### Crystals that contain nitrogen compared by volume per atom, bulk modulus and elastic constant C11

Below are the volume per atom, bulk modulus and elastic constant C11 of 8 crystals that contain nitrogen. They come from r2SCAN calculations in VASP 6.6.1.

| crystal | structure | volume per atom (Å³) | bulk modulus (GPa) | C11 (GPa) |
|---|---|---|---|---|
| Ba3N | P6_3/mcm | 45.8 | 13 | 22 |
| Ta2N | P-31m | 13.3 | 302 | 502 |
| In6AsN5 | P31m | 17.3 | 118 | 187 |
| YSc2GaN4 | R-3m | 11.7 | 200 | 367 |
| Sc3AlN4 | P4/mmm | 10.8 | 217 | 449 |
| Sc3AlN | Pm-3m | 17.2 | 116 | 240 |
| AlNO4 | I-4 | 10.9 | 57 | 110 |
| AlIn2N3 | I-4m2 | 13.7 | 161 | 286 |

- The highest bulk modulus in the table belongs to Ta2N (302 GPa). The lowest bulk modulus belongs to Ba3N (13 GPa).
- Crystals with a higher elastic constant C11 tend to have a higher bulk modulus.
- Compare Sc3AlN with In6AsN5. The elastic constant C11 of Sc3AlN is higher, at 240 GPa against 187 GPa. But its bulk modulus is lower, at 116 GPa against 118 GPa.